**Table of Fermi velocity and formation energy for crystals that contain zirconium**

The Fermi velocity and formation energy of 14 crystals that contain zirconium are given below. These values come from calculations with SCAN in VASP 6.6.1.

```
crystal	structure	mean Fermi velocity (×10⁵ m/s)	formation energy (eV/atom)
ZrN	rock salt	10.521	-2.0035
ZrHfN2	P4/mmm	10.663	-1.9773
ZrAs	rock salt	7.617	-1.2151
ZrIr3	Cu3Au type	5.444	-0.8580
ZrGe	rock salt	4.898	-0.8557
ZrSi	rock salt	4.676	-0.7315
ZrWN	P3m1	6.408	-0.6683
ZrGa3	I4/mmm	7.957	-0.5657
ZrTaSi2	R-3m	4.492	-0.3634
ZrWC	P3m1	2.182	-0.3570
ZrMoSi2	Pmm2	5.634	-0.3137
ZrMoSi2	R-3m	3.611	-0.2124
ZrWSi	P3m1	4.088	0.0814
ZrWGe	P3m1	3.971	0.0984
```

The formation energy and the Fermi velocity are roughly opposed here. A higher formation energy generally comes with a lower Fermi velocity. An example against the trend is ZrGa3 compared with ZrIr3. With -0.5657 eV/atom against -0.8580 eV/atom, ZrGa3 has the higher formation energy. Its Fermi velocity, however, is higher: 7.957 ×10⁵ m/s against 5.444 ×10⁵ m/s. Some crystals here contain nitrogen, namely 3 of them. Their Fermi velocity averages 9.197 ×10⁵ m/s. The rest average 4.961 ×10⁵ m/s.